## The formation energy and c-axis Drude plasma energy of crystals of space group P6_3/mmc

For this exercise, the formation energy and c-axis Drude plasma energy of 11 crystals of space group P6_3/mmc were calculated with PBEsol, using VASP 6.6.1, and collected in the table below.

| crystal | formation energy (eV/atom) | c-axis Drude plasma energy (eV) |
|---|---|---|
| CoRu2 | 0.0979 | 6.6 |
| NiRu2 | 0.0921 | 6.3 |
| CdCuP | 0.0318 | 4.7 |
| Ti2Zn | -0.1039 | 4.5 |
| Ti2In | -0.1575 | 4.6 |
| Ti2Al | -0.3130 | 3.8 |
| Ti2Ga | -0.4457 | 4.8 |
| SrZnSi | -0.4523 | 1.2 |
| YZnSn | -0.6030 | 4.8 |
| LaCuSi | -0.6204 | 1.4 |
| SrRhAs | -0.7883 | 1.9 |

As a rule, though not without exceptions, the crystals with the higher c-axis Drude plasma energy were also those with the higher formation energy. For YZnSn compared with Ti2Zn, the tendency was reversed. The c-axis Drude plasma energy was 4.8 eV against 4.5 eV, while the formation energy was -0.6030 eV/atom against -0.1039 eV/atom, so YZnSn had the higher c-axis Drude plasma energy and still the lower formation energy. Another departure appeared when Ti2Ga was compared with Ti2In. Although Ti2Ga had a higher c-axis Drude plasma energy (4.8 eV versus 4.6 eV), the formation energy we obtained for it, -0.4457 eV/atom, was lower than that of Ti2In, which was -0.1575 eV/atom. The values Ti2Al 3.8 eV, Ti2Ga 4.8 eV, Ti2In 4.6 eV showed that the c-axis Drude plasma energy did not simply rise or fall as one element was taken further down its group. At one end of the range stood CoRu2, with a c-axis Drude plasma energy of 6.6 eV, the highest c-axis Drude plasma energy in the table. At the other end stood SrZnSi, with 1.2 eV.